## Films that contain palladium, calculated ionisation energy and electron affinity

The following table gives ionisation energy and electron affinity for 9 films that contain palladium. These are calculated values, obtained with VASP 6.6.1 at the r2SCAN level. The crystal structures were relaxed beforehand with PBE.

```
crystal         crystal structure    film  ionisation energy (eV)  electron affinity (eV)
PdSbTe(001)                 P2_13   6.6 Å                    4.79                    4.72
PdAs2(001)                   Pa-3   6.1 Å                    5.06                    4.93
Pd2TeSe3(100)                P2_1  12.1 Å                    4.98                    4.36
K2PdCl6(111)                Fm-3m  23.0 Å                    7.19                    5.76
Rb2PdC2(11-20)              P-3m1  10.9 Å                    2.28                    0.97
Sr2PdO3(100)                 Immm   3.6 Å                    1.67                    0.91
PdSe2(100)                   Pa-3   6.2 Å                    5.32                    5.24
PdSbS(001)                  P2_13  12.5 Å                    4.96                    4.90
CdPdO2(110)                  Pmna   7.0 Å                    5.38                    4.73
```

The data suggest that the electron affinity is generally larger for crystals with a higher ionisation energy. Compare CdPdO2(110) with PdAs2(001): ionisation energy 5.38 eV against 5.06 eV, electron affinity 4.73 eV against 4.93 eV. Here the higher ionisation energy comes with a smaller electron affinity, contrary to the tendency. The largest electron affinity belongs to K2PdCl6(111) (5.76 eV) and the smallest to Sr2PdO3(100) (0.91 eV).